## Mean nearest-neighbour distance, density and formation energy across crystals that contain tantalum

For 10 crystals that contain tantalum, the mean nearest-neighbour distance, density and formation energy were calculated with SevenNet-0 using SevenNet 0.13.0, and the results are collected below. The column for the mean atomic mass is taken from the formula rather than from the calculations.

```
crystal     structure  mean atomic mass (u)  mean nearest-neighbour distance (Å)  density (g/cm³)  formation energy (eV/atom)
TaAlSiGeO8      I-4m2                 36.39                                1.743            5.843                     -2.4446
Li6TaNb2O6      P-31m                 33.63                                1.935            6.005                     -1.7659
TaSbO4F2        I-42m                 50.59                                1.945            5.559                     -2.1848
TaNbO4         P2_1/c                 56.31                                2.032            7.694                     -2.5553
TaBiO4         Pmn2_1                 75.65                                2.049            8.527                     -2.0927
Ta2NbVC2         P3m1                 88.30                                2.138           10.840                     -0.5353
TaN         NiAs type                 97.48                                2.243           14.806                     -0.9721
Ta2BP            R-3m                100.92                                2.365           11.603                     -0.8931
TaNb3S8          P2/m                 59.68                                2.401            4.746                     -0.8350
TiTaW2          F-43m                149.12                                2.784           14.909                     -0.2458
```

The density ranges from 4.746 g/cm³ for TaNb3S8 up to 14.909 g/cm³ for TiTaW2. Crystals with a higher mean atomic mass mostly have a higher density as well.

TaNb3S8 and Li6TaNb2O6 go against this: TaNb3S8 has a mean atomic mass of 59.68 u and Li6TaNb2O6 one of 33.63 u, but the density is 4.746 g/cm³ for TaNb3S8 and 6.005 g/cm³ for Li6TaNb2O6, so that of TaNb3S8 is lower. Compared with Li6TaNb2O6, TaNb3S8 has heavier atoms, yet it is less dense. That is because each of its atoms has more space, 20.88 Å³ against 9.30 Å³. Density is mean atomic mass over volume per atom, and here the volume term wins. For the 5 crystals that contain oxygen, the mean density is 6.726 g/cm³, while the other crystals average 11.381 g/cm³.